## Table: volume per atom, net spin moment per atom and density of crystals that contain palladium

Below are 9 crystals that contain palladium. Their volume per atom, net spin moment per atom and density come from calculations with PBEsol, run in VASP 6.6.1.

```
crystal      structure  volume per atom (Å³)  net moment per atom (μB)  density (g/cm³)
NdPd2Si2        I4/mmm                 17.19                      0.67             7.98
Sr4MnPdO6         C2/m                 14.58                      0.32             5.77
MnCoPd3Pt3       P-4m2                 14.15                      0.92            14.94
Cr2Pd5Pt        I4/mmm                 14.11                      0.64            12.23
Co2Pd5Pt            Pm                 13.73                      0.72            12.77
Fe2Ni2PdPt3       Pmm2                 13.11                      1.14            14.58
Ni3Pd            P-6m2                 11.66                      0.56            10.05
Co3Pd            P-6m2                 11.59                      1.33            10.14
Ni7Pd             C2/m                 10.97                      0.59             9.79
```

The highest density in this set belongs to MnCoPd3Pt3, and the lowest density belongs to Sr4MnPdO6. Their values are 14.94 g/cm³ and 5.77 g/cm³. The net spin moment per atom and the density tend to move together. A crystal with a larger net spin moment per atom usually has a higher density as well. NdPd2Si2 and Ni3Pd go against this tendency. NdPd2Si2 has the larger net spin moment per atom of the two (0.67 μB and 0.56 μB), but its density of 7.98 g/cm³ is lower than that of Ni3Pd, which is 10.05 g/cm³. The 4 crystals that contain platinum have a mean density of 13.63 g/cm³. For the rest, the mean is 8.75 g/cm³.